The rows hold 6 crystals of space group R3m. Their effective electron mass and band gap are calculated values, obtained with GLLB-SC in GPAW. The structures were relaxed beforehand with LDA. The mean atomic mass is not a calculated result. It follows from the formula.

```
crystal       electron mass (mₑ)  mean atomic mass (u)  band gap (eV)
Be3CdSe3S                   0.62                    51           4.25
MgZnSe2                     0.17                    62           3.10
MgHgS2                      0.16                    72           1.91
Sn4Se3S5                    0.35                    73           1.23
Cd6Hg2Te6SeS                0.07                   122           0.87
TlBiTeSe                    0.14                   155           0.48
```

Sort the rows by mean atomic mass, and the effective electron mass mostly falls. One exception is Sn4Se3S5. Its mean atomic mass is higher than that of MgZnSe2, 73 u against 62 u. Yet its effective electron mass is larger, 0.35 mₑ against 0.17 mₑ. No crystal in the table exceeds Be3CdSe3S in effective electron mass, at 0.62 mₑ. None falls below Cd6Hg2Te6SeS, at 0.07 mₑ.